The values below are calculated, not measured. They give the volume per atom, density of states near the Fermi level and formation energy of 12 crystals of four elements, from PBEsol runs in VASP 6.6.1. Unlike the other columns, the mean atomic mass follows directly from the formula.

| crystal | structure | mean atomic mass (u) | volume per atom (Å³) | DOS within 0.2 eV of the Fermi level (states/eV per atom) | formation energy (eV/atom) |
|---|---|---|---|---|---|
| Li4ZnAg2Si | R3m | 42 | 14.36 | 0.3 | -0.255 |
| SrGeCO | R3m | 47 | 18.23 | 1.2 | 0.174 |
| Sr2NbSnO6 | Pmm2 | 48 | 13.41 | 0.3 | -2.610 |
| NbGaCS | R3m | 52 | 13.38 | 0.2 | -0.332 |
| ZrTi2WN4 | P2/m | 53 | 10.06 | 0.4 | -1.482 |
| TaVMo2P4 | Pmm2 | 68 | 14.19 | 0.4 | -0.854 |
| Al2Ni2Cu3Ag3 | Pm | 69 | 13.51 | 0.6 | 0.071 |
| HfTi2TaSi4 | Pm | 71 | 15.12 | 0.4 | -0.777 |
| TiTaV2Ge2 | P4mm | 79 | 14.78 | 0.5 | -0.535 |
| TaCo3Ru3Mo | P4mm | 95 | 12.75 | 0.9 | -0.107 |
| Ba2ZrSnSe6 | P4/mmm | 96 | 28.89 | 0.4 | -1.211 |
| Ir3RuSi3Ge | R3 | 104 | 13.38 | 0.6 | -0.511 |

In this table, the formation energy and the volume per atom show no clear relation. Ba2ZrSnSe6 has the largest volume per atom in the table, 28.89 Å³. ZrTi2WN4 has the smallest, 10.06 Å³.